The calculations used PBE as implemented in GPAW. They were carried out for 9 films with (110) faces that contain cobalt. The table gives the resulting mean nearest-neighbour distance, work function and net spin moment per atom.

```
crystal	crystal structure	film	mean nearest-neighbour distance (Å)	work function (eV)	net moment per atom (μB)
Co(110)	fcc	16.2 Å	2.44	4.407	1.684
AlFeCo2(110)	P4/mmm	6.1 Å	2.43	4.768	1.281
CoCu2Ag(110)	P4/mmm	3.8 Å	2.45	4.585	0.439
VCo2Sn(110)	Heusler	6.4 Å	2.51	4.460	0.382
Fe3Co2(110)	–	10 Å, Co at the surface	2.42	4.780	2.240
Co2Cu(110)	I4/mmm	3.6 Å	2.38	4.734	1.226
Fe2CoAg(110)	Pmmm	8.6 Å	2.47	4.668	1.842
AlCoCu(110)	half-Heusler	3.9 Å	2.40	4.286	0.364
FeCoNi2B2(110)	Fmm2	5.4 Å	2.03	4.567	0.658
```

Fe3Co2(110) has the largest net spin moment per atom of the table, 2.240 μB. AlCoCu(110) has the smallest, 0.364 μB. The table shows a tendency. A larger work function usually comes with a larger net spin moment per atom. CoCu2Ag(110) and Co(110) go against this tendency. CoCu2Ag(110) has the larger work function, 4.585 eV against 4.407 eV. Yet its net spin moment per atom is smaller, 0.439 μB against 1.684 μB. Taken together, the 4 crystals that contain iron average 1.505 μB in net spin moment per atom. The remaining crystals average 0.819 μB. AlFeCo2(110) and Fe3Co2(110) are close in work function, with 4.768 eV and 4.780 eV. They are far apart in net spin moment per atom, with 1.281 μB and 2.240 μB.